Crystals that contain zirconium compared by density and mean nearest-neighbour distance

This table brings together 19 crystals that contain zirconium and their density and mean nearest-neighbour distance. The numbers come from PET-OMat-S calculations run in UPET. The mean atomic mass is not a result of the calculations. It follows directly from the formula.

| crystal | structure | density (g/cm³) | mean nearest-neighbour distance (Å) | mean atomic mass (u) |
|---|---|---|---|---|
| ZrGeO4 | I4_1/a | 5.864 | 1.8548 | 38.0 |
| ZrHf2SiO8 | P2 | 6.531 | 1.9262 | 50.4 |
| ZrTi3O8 | Cmmm | 4.452 | 1.9790 | 30.2 |
| Zr2HfN4 | I-42d | 6.252 | 2.0619 | 59.6 |
| ZrHf2W2N5 | Imm2 | 13.175 | 2.2041 | 88.6 |
| BaCaZr2O6 | P4/mmm | 5.164 | 2.2494 | 45.6 |
| Zr3CN2 | Immm | 6.975 | 2.3080 | 52.3 |
| ZrHf2C3 | Cmcm | 10.548 | 2.3235 | 80.7 |
| CaZrCo4Si4 | C2/m | 5.608 | 2.3824 | 47.9 |
| ZrTi2NiSi4 | Pmm2 | 4.917 | 2.4873 | 44.7 |
| ZrMnNi2 | Amm2 | 7.454 | 2.5046 | 65.9 |
| ZrWSi4 | F222 | 7.160 | 2.5734 | 64.6 |
| ZrNi4Sn | F-43m | 8.916 | 2.5858 | 74.1 |
| ZrHf3Si4 | Pm | 8.866 | 2.5942 | 92.4 |
| Ba2ZrTiSe6 | Pmm2 | 5.239 | 2.7140 | 88.8 |
| Zr2GaBi | Amm2 | 8.539 | 2.7991 | 115.3 |
| ZrRh2Sn | Heusler | 9.942 | 2.8253 | 103.9 |
| Zr4Ti4CuAg3 | I4mm | 6.899 | 2.8390 | 78.6 |
| Zr2AgPt | P4/mmm | 10.293 | 2.9165 | 121.3 |

- The density ranges from 4.452 g/cm³ for ZrTi3O8 up to 13.175 g/cm³ for ZrHf2W2N5.
- If you sort the crystals by density, the mean atomic mass generally climbs along with it, if not at every single step.
- Zr3CN2 goes against this: its density is higher than that of Ba2ZrTiSe6 (6.975 g/cm³ against 5.239 g/cm³), yet its mean atomic mass is lower (52.3 u against 88.8 u).
- Ba2ZrTiSe6 is less dense than Zr3CN2 even though its atoms are heavier. The reason is that they take up more room: the volume per atom is 28.132 Å³ for Ba2ZrTiSe6 against 12.447 Å³ for Zr3CN2. Since density is the mean atomic mass divided by the volume per atom, the extra room more than makes up for the extra mass.
- Comparing ZrHf2C3 with Zr2GaBi gives a further exception. Although ZrHf2C3 has the higher density of the two (10.548 g/cm³ versus 8.539 g/cm³), its mean atomic mass is lower: 80.7 u for ZrHf2C3 and 115.3 u for Zr2GaBi.
- The heavier atoms of Zr2GaBi would suggest a higher density, yet it is less dense than ZrHf2C3. The explanation lies in the volume per atom: 22.420 Å³ for Zr2GaBi and 12.705 Å³ for ZrHf2C3. As density is mean atomic mass over volume per atom, the larger volume decides the outcome.
- The density of BaCaZr2O6, 5.164 g/cm³, is very close to that of Ba2ZrTiSe6, 5.239 g/cm³. Their mean atomic mass is not: 45.6 u for BaCaZr2O6 and 88.8 u for Ba2ZrTiSe6.
- The 4 crystals that contain titanium have a mean density of 5.377 g/cm³. The others average 8.086 g/cm³.